## Band gaps of crystals of three elements

Calculated band gaps of 13 crystals of three elements are given below. Method: HSE03. Program: the unnamed code. All crystal structures come from a prior relaxation with PBEsol. Mean atomic mass is fixed by the formula and is not a calculated quantity.

| crystal | structure | band gap (eV) | mean atomic mass (u) |
|---|---|---|---|
| Ge3CO8 | C2 | 5.15 | 29.8 |
| ZrTiO4 | Pmn2_1 | 4.73 | 33.8 |
| Mg3ZnO4 | Pm-3m | 3.94 | 25.3 |
| SnSiO4 | Cmmm | 3.74 | 35.1 |
| Y2Mn2O7 | Fd-3m | 2.58 | 36.3 |
| Sn3CO8 | C2 | 2.54 | 41.3 |
| Al3InN4 | P3m1 | 2.37 | 31.5 |
| Al2GaSb3 | P3m1 | 1.10 | 81.5 |
| AlIn2As3 | P3m1 | 0.89 | 80.2 |
| CrWN2 | Cm | 0.00 | 66.0 |
| Mn3AgN | P-4m2 | 0.00 | 57.3 |
| Mn3ZnGe2 | P6/mmm | 0.00 | 62.6 |
| SrSnTe3 | P6_3/mmc | 0.00 | 117.8 |

Mean band gap: 3.78 eV for the 6 crystals that contain oxygen, 0.62 eV for the rest. As a tendency, mean atomic mass is lower in crystals whose band gap is larger. Compare Al2GaSb3 and Mn3AgN: band gap 1.10 eV against 0.00 eV, mean atomic mass 81.5 u against 57.3 u. Here the larger band gap comes with a mean atomic mass that is higher.